## Table of minimum direct gap and layer spacing for sheets that contain sulfur

We use the unnamed code to calculate, with PBE+D3(BJ), the minimum direct gap and layer spacing of 15 sheets that contain sulfur. The table collects the results.

```
crystal                          form  minimum direct gap (eV)  layer spacing (Å)
PtSeS                        2 layers                      0.9               4.86
Hg3AsSe3SI                   3 layers                      0.8               4.86
HgSO4                        2 layers                      2.0               4.91
ZrHf2TiS8                    2 layers                      0.6               5.72
Zr3HfS8                      2 layers                      1.0               5.75
HfS2                         5 layers                      1.8               5.75
SiSeS                        2 layers                      1.2               5.89
HfSeS                        2 layers                      1.6               5.95
W2SeS3                       4 layers                      0.5               6.17
WSeS        parallel, S over a hollow                      1.1               6.26
W2Se3S                       2 layers                      1.5               6.36
WS2             turned 180°, S over S                      1.9               6.64
GaIn3Se3S                    2 layers                      1.2               8.18
In6Se5S                      2 layers                      1.1               8.29
GaInTeS        turned 180°, S over Te                      0.9               8.90
```

Here the minimum direct gap gives no clear guide to the layer spacing. The minimum direct gap ranges from 0.5 eV for W2SeS3 to 2.0 eV for HgSO4.